# Table of Fermi velocity and density of states near the Fermi level for crystals that contain nitrogen

Listed here are 6 crystals that contain nitrogen together with their Fermi velocity and density of states near the Fermi level, which were obtained from PW91 calculations in FLEUR. The geometries used here come from an earlier relaxation with r2SCAN. Mean atomic masses were obtained from the formulas and are not outputs of the calculations.

| crystal | structure | mean atomic mass (u) | mean Fermi velocity (×10⁵ m/s) | DOS within 0.2 eV of the Fermi level (states/eV per atom) |
|---|---|---|---|---|
| TaNbCN | P3m1 | 75.0 | 3.76 | 0.51 |
| NbN | rock salt | 53.5 | 8.17 | 0.50 |
| AlWN2 | P3m1 | 59.7 | 2.39 | 0.67 |
| BSbN2 | R3m | 40.1 | 4.83 | 0.24 |
| NbN | wurtzite | 53.5 | 3.11 | 0.29 |
| MoN | NiAs type | 55.0 | 6.76 | 0.48 |

Of all entries, BSbN2 has the lowest density of states near the Fermi level at 0.24 states/eV per atom, whereas AlWN2 reaches 0.67 states/eV per atom, the highest density of states near the Fermi level listed. Crystals with a higher mean atomic mass tend to have a higher density of states near the Fermi level as well. Compared with AlWN2, TaNbCN has a higher mean atomic mass (75.0 u vs. 59.7 u) and still a lower density of states near the Fermi level (0.51 states/eV per atom vs. 0.67 states/eV per atom), contrary to the trend.